### Crystals of space group R-3: mean nearest-neighbour distance and minimum optical phonon frequency

This table covers 13 crystals of space group R-3. Their mean nearest-neighbour distance and minimum optical phonon frequency were calculated with PET-OMAD-S using UPET 0.3.1.

| crystal | mean nearest-neighbour distance (Å) | min. optical phonon at Γ (cm⁻¹) |
|---|---|---|
| CaCdC2O6 | 1.498 | 99.0 |
| WSnH2O6 | 1.552 | −1367.0 |
| LiPF6 | 1.682 | 72.7 |
| MgNiO3 | 1.889 | 260.3 |
| W3MoO12 | 1.899 | −236.5 |
| Li2MoSnO6 | 1.935 | 145.9 |
| CdSnF6 | 2.013 | 93.2 |
| NaSbO3 | 2.066 | 145.2 |
| Ba2LaTaO6 | 2.170 | 78.2 |
| Li6InAuS4 | 2.379 | −46.9 |
| ScNbS3 | 2.495 | −49.0 |
| ScNbSe3 | 2.624 | −49.5 |
| ScNbTe3 | 2.828 | −57.3 |

Of the crystals listed, MgNiO3 has the highest minimum optical phonon frequency, 260.3 cm⁻¹, and WSnH2O6 the lowest, −1367.0 cm⁻¹. Sorting the table by minimum optical phonon frequency does not bring the mean nearest-neighbour distances into any clear order.

In the phonon table, a negative frequency denotes an imaginary mode. Such a mode shows that the structure is not stable in this form.